# Crystals that contain sulfur: formation energy, band gap, static permittivity and refractive index

For 9 crystals that contain sulfur, the formation energy, band gap, static permittivity and refractive index were computed with r2SCAN, using the unnamed plane-wave code. The results are given in the table.

```json
[
  {"crystal": "LiAlS2", "structure": "I-42d", "formation energy (eV/atom)": -1.495, "band gap (eV)": 4.0, "static relative permittivity": 6.45, "long-wavelength refractive index": 2.0},
  {"crystal": "Ag2H6SeSO10", "structure": "P1", "formation energy (eV/atom)": -0.924, "band gap (eV)": 2.3, "static relative permittivity": 6.53, "long-wavelength refractive index": 1.6},
  {"crystal": "Li2AlInSeS3", "structure": "P1", "formation energy (eV/atom)": -1.280, "band gap (eV)": 3.2, "static relative permittivity": 7.30, "long-wavelength refractive index": 2.1},
  {"crystal": "K3SbS4", "structure": "I-43m", "formation energy (eV/atom)": -1.084, "band gap (eV)": 2.7, "static relative permittivity": 7.90, "long-wavelength refractive index": 1.9},
  {"crystal": "Mg2Cd2TeS3", "structure": "Cm", "formation energy (eV/atom)": -1.103, "band gap (eV)": 1.5, "static relative permittivity": 8.16, "long-wavelength refractive index": 2.2},
  {"crystal": "Ge3SnS8", "structure": "C2", "formation energy (eV/atom)": -0.425, "band gap (eV)": 2.7, "static relative permittivity": 8.19, "long-wavelength refractive index": 2.3},
  {"crystal": "Zn2GaAgS4", "structure": "I-42m", "formation energy (eV/atom)": -0.816, "band gap (eV)": 2.0, "static relative permittivity": 8.85, "long-wavelength refractive index": 2.4},
  {"crystal": "Zn2AlAgSO3", "structure": "Cm", "formation energy (eV/atom)": -1.568, "band gap (eV)": 1.0, "static relative permittivity": 9.65, "long-wavelength refractive index": 2.2},
  {"crystal": "Na2CuPS4", "structure": "I-4", "formation energy (eV/atom)": -0.827, "band gap (eV)": 2.5, "static relative permittivity": 13.13, "long-wavelength refractive index": 2.2}
]
```

The static permittivity is highest for Na2CuPS4 (13.13) and lowest for LiAlS2 (6.45). Crystals with a higher static permittivity mostly have a higher refractive index as well, though this is a tendency and not a strict rule. Zn2AlAgSO3 and Ge3SnS8 go against this trend. Zn2AlAgSO3 has the higher static permittivity of the two (9.65 against 8.19), yet its refractive index (2.2) is lower than that of Ge3SnS8 (2.3).